Films with (110) faces that contain arsenic with their calculated ionisation energy, band gap and mean nearest-neighbour distance

Listed are 7 films with (110) faces that contain arsenic and their ionisation energy, band gap and mean nearest-neighbour distance. The calculations used PBEsol and were carried out in GPAW.

| crystal | crystal structure | film | ionisation energy (eV) | band gap (eV) | mean nearest-neighbour distance (Å) |
|---|---|---|---|---|---|
| AlGa2As3(110) | Cmc2_1 | 11.8 Å | 5.141 | 1.2 | 2.435 |
| In2AsP(110) | I-42d | 8.4 Å | 5.075 | 1.1 | 2.548 |
| Al5As2P3(110) | – | 10 Å, As at the surface | 5.464 | 0.7 | 2.362 |
| CdSnAs2(110) | I-42d | 8.7 Å | 4.939 | 0.6 | 2.594 |
| InAs(110) | zinc blende | 17.2 Å | 4.843 | 0.4 | 2.621 |
| In5Sb2As3(110) | – | 11 Å, Sb at the surface | 4.503 | 0.4 | 2.639 |
| BAs(110) | zinc blende | 8.4 Å | 5.198 | 0.4 | 2.033 |

- Where the ionisation energy is higher, the mean nearest-neighbour distance is mostly smaller.
- Not every crystal fits. Al5As2P3(110) has the higher ionisation energy (5.464 eV, against 5.198 eV for BAs(110)) but the larger mean nearest-neighbour distance (2.362 Å, against 2.033 Å).
- Among these crystals, In5Sb2As3(110) has the largest mean nearest-neighbour distance (2.639 Å) and BAs(110) the smallest mean nearest-neighbour distance (2.033 Å).